Effective electron mass and minimum direct gap of crystals of three elements

The values of effective electron mass and minimum direct gap in this table are calculated, not measured. They come from PBE runs in GPAW 26.7.0 for 13 crystals of three elements. The crystal structures had been relaxed with PBEsol before these calculations.

\begin{tabular}{lrrr}
\hline
crystal & structure & electron mass (mₑ) & minimum direct gap (eV) \\
\hline
Li2CN2 & I4/mmm & 0.9 & 5.03 \\
HfGeO4 & I4\_1/a & 0.7 & 4.40 \\
ZrHf3O8 & Amm2 & 0.9 & 4.51 \\
Li2SnF6 & P-31m & 0.8 & 5.33 \\
Si2SnC3 & Imm2 & 0.3 & 1.12 \\
Ag2SeBr6 & Fm-3m & 0.2 & 0.94 \\
Al2Ga3N5 & Imm2 & 0.2 & 2.69 \\
AlInO3 & I4/mcm & 0.2 & 0.91 \\
HfSnO4 & I4\_1/a & 0.4 & 3.20 \\
GaHO2 & Pmn2\_1 & 0.3 & 3.46 \\
ScAlO3 & C2/m & 1.4 & 4.45 \\
Li4NF & I4\_1/a & 0.5 & 2.42 \\
TiSiC2 & P-4m2 & 0.5 & 0.44 \\
\hline
\end{tabular}

The effective electron mass and the minimum direct gap tend to rise together. Some crystals do not follow this. TiSiC2 and Al2Ga3N5 do not fit the tendency. The effective electron mass is 0.5 mₑ for TiSiC2 and 0.2 mₑ for Al2Ga3N5. The minimum direct gap is 0.44 eV for TiSiC2 and 2.69 eV for Al2Ga3N5, so the minimum direct gap of TiSiC2 is smaller. One more exception comes from ScAlO3 and Li2SnF6. Although the effective electron mass of ScAlO3 is larger at 1.4 mₑ, compared with 0.8 mₑ for Li2SnF6, the minimum direct gap of ScAlO3 is smaller at 4.45 eV, compared with 5.33 eV for Li2SnF6.